Listed below are 8 crystals that contain zinc together with their minimum optical phonon frequency, formation energy, maximum zone-centre phonon frequency without LO shift and band gap. These values were obtained from calculations with PBE performed in VASP.

\begin{tabular}{lrrrr}
\hline
crystal & min. optical phonon at Γ (cm⁻¹) & formation energy (eV/atom) & max. phonon at Γ, no LO shift (cm⁻¹) & band gap (eV) \\
\hline
ZnSiSb2 (P3m1) & 40 & 0.11 & 339.52 & 0.000 \\
ZnCdTeSe (Pmm2) & 46 & -0.53 & 172.89 & 0.464 \\
Zn3HgSe4 (P3m1) & 24 & -0.55 & 220.03 & 0.147 \\
Y2ZnPt (P4/mmm) & 81 & -0.80 & 181.01 & 0.000 \\
ScZnAlPd (F-43m) & 104 & -0.65 & 250.03 & 0.000 \\
Mg5ZnO6 (P2/m) & 137 & -2.49 & 613.83 & 3.405 \\
HfZnSb (half-Heusler) & 82 & 0.37 & 124.14 & 0.000 \\
Zn2SiO4 (I4/mmm) & -177 & -1.57 & 809.28 & 1.432 \\
\hline
\end{tabular}

Of the crystals in the table, HfZnSb had the highest formation energy, at 0.37 eV/atom, and Mg5ZnO6 the lowest, at −2.49 eV/atom. Crystals with a higher maximum zone-centre phonon frequency without LO shift generally had a lower formation energy. This did not hold for ZnSiSb2 and Y2ZnPt. The maximum zone-centre phonon frequency without LO shift of ZnSiSb2, 339.52 cm⁻¹, exceeded that of Y2ZnPt, 181.01 cm⁻¹, but the formation energy of ZnSiSb2 was higher, at 0.11 eV/atom against −0.80 eV/atom. Band gaps calculated with PBE are usually smaller than measured ones. Imaginary phonon frequencies were recorded in the table as negative values, and they indicated that the structure could not be stable in this form.